# Density of states near the Fermi level and work function of films that contain copper

The table lists density of states near the Fermi level and work function for 11 films that contain copper, calculated with LDA in SIESTA 5.4.2. Relaxation of the structures was done earlier, with PBE.

| crystal | crystal structure | film | DOS within 0.2 eV of the Fermi level (states/eV per atom) | work function (eV) |
|---|---|---|---|---|
| Cu2Au3(001) | – | 10 Å, Cu at the surface | 0.302 | 4.343 |
| AlCu3(001) | Pmmn | 9.1 Å | 0.315 | 4.657 |
| Al7Cu(11-20) | R-3m | 5.7 Å | 0.454 | 4.148 |
| LiZrNbCu(010) | Pmm2 | 15.2 Å | 0.908 | 3.687 |
| NiCu2(100) | C2/m | 11.4 Å | 0.951 | 4.382 |
| Fe6CoCu(010) | – | 8 Å, Cu at the surface | 0.948 | 4.818 |
| ZrCuSiAs(100) | P4/nmm | 3.7 Å | 0.578 | 4.793 |
| AlCu(11-20) | R-3m | 8.3 Å | 0.433 | 4.469 |
| VCoCu(100) | I4mm | 4.5 Å | 1.391 | 4.127 |
| InCuHg2P2(001) | – | 7 Å, Hg at the surface | 0.497 | 4.661 |
| Cu2Rh(0001) | – | 13 Å, Rh at the surface | 0.962 | 5.784 |

Between density of states near the Fermi level and work function the table shows no evident link. For Fe6CoCu(010) and Cu2Rh(0001), density of states near the Fermi level nearly matches (0.948 states/eV per atom vs 0.962 states/eV per atom), but work function does not (4.818 eV vs 5.784 eV).